This covers 10 sheets that contain oxygen. The ionisation energy, band gap and effective hole mass in the table were all obtained from PBEsol calculations in GPAW.

```
crystal    ionisation energy (eV)  band gap (eV)  hole mass (mₑ)
CdBiClO2                    6.850          3.180           3.855
PtO2                        6.891          1.709           2.775
Zr2HfSnO8                   7.986          2.740           2.119
ZrSnO4                      8.022          2.663           1.816
CaH2O2                      4.867          3.746           1.268
MgH2O2                      4.480          3.353           1.094
AlHO2                       5.730          4.334           0.750
W3MoO8                      6.422          1.282           0.735
SrO                         3.320          2.130           0.585
SrBiO2F                     4.774          1.377           0.424
```

Of all the crystals listed, CdBiClO2 has the largest effective hole mass and SrBiO2F the smallest effective hole mass: 3.855 mₑ and 0.424 mₑ, respectively. Crystals with a higher ionisation energy mostly have a larger effective hole mass as well, though not in every case. A case that breaks the pattern is ZrSnO4. Its ionisation energy is higher than that of CdBiClO2 (8.022 eV vs. 6.850 eV), and still its effective hole mass is smaller, 1.816 mₑ against 3.855 mₑ for CdBiClO2.